Calculated distance to the site's neighbours and change in volume per atom of point defects in crystals that contain titanium

The table lists the distance to the site's neighbours and change in volume per atom of 8 point defects in crystals that contain titanium, calculated with PET-OMat-S in UPET.

```
crystal        crystal structure                                            defect  mean distance to neighbours (Å)  change in volume (%)
TiSiC2                      P3m1                                           16.7% N                           1.9594                  -1.5
Ti2Al2RhIrRu2               I4mm                        Ni-doped, cell of 32 atoms                           2.8052                  -0.5
TiAl                       P-3m1                        Nb-doped, cell of 36 atoms                           2.9030                   0.2
Hf4TiN5                     R-3m                                           6.67% C                           2.1853                   0.5
Ti                           hcp                        Sb-doped, cell of 36 atoms                           2.9375                   0.6
TiO2                    I4_1/amd  12.5% N, +2.4% biaxial strain in the (001) plane                           2.0096                   0.6
TiSi                        Pnma                        Pt-doped, cell of 32 atoms                           2.6271                   1.3
TiC                    rock salt                        Hf-doped, cell of 32 atoms                           2.2286                   1.6
```

A plot of the distance to the site's neighbours against the change in volume per atom would show no clear trend for this set. Hf-doped TiC shows the largest change in volume per atom in the table, 1.6 %, while TiSiC2 with 16.7% N shows the smallest, -1.5 %.